Formation energy, volume per atom and density across crystals of space group Pmmm

The table lists formation energy, volume per atom and density for 12 crystals of space group Pmmm. All values were calculated with PET-OMat-S in UPET.

| crystal | formation energy (eV/atom) | volume per atom (Å³) | density (g/cm³) |
|---|---|---|---|
| CoPdPtRu | 0.140 | 14.0 | 13.663 |
| Co2CuPt | 0.026 | 12.5 | 12.531 |
| CoCu7 | 0.063 | 11.7 | 8.954 |
| VNi4Mo | -0.158 | 11.9 | 8.902 |
| MnFe2Ni4Pd | -0.048 | 12.1 | 8.722 |
| Zr3Hf | 0.044 | 23.0 | 8.153 |
| TiNbCu2 | 0.017 | 14.7 | 7.559 |
| Cd8Te7S | -0.294 | 27.9 | 6.794 |
| TaNbAl12W2 | -0.256 | 15.6 | 6.426 |
| Al4NiCu2Ru | -0.473 | 13.0 | 6.303 |
| SiGeSn2Te8 | 0.153 | 33.6 | 5.592 |
| AgSbS2 | -0.025 | 25.2 | 4.838 |

The volume per atom and the density tend to move in opposite directions. Crystals with a larger volume per atom mostly have a lower density. Not every pair fits. For Zr3Hf, the volume per atom is 23.0 Å³, larger than the 13.0 Å³ of Al4NiCu2Ru. Its density of 8.153 g/cm³ is higher than the 6.303 g/cm³ of Al4NiCu2Ru. Zr3Hf exceeds Al4NiCu2Ru in density. It does so with the larger volume per atom. The explanation is mean atomic mass: 113.04 u for Zr3Hf, 49.35 u for Al4NiCu2Ru. Density is that mass divided by volume per atom. CoPdPtRu has the highest density in the table: 13.663 g/cm³. AgSbS2 has the lowest: 4.838 g/cm³. Mean density: 11.716 g/cm³ for the 3 crystals that contain cobalt, 7.032 g/cm³ for all others.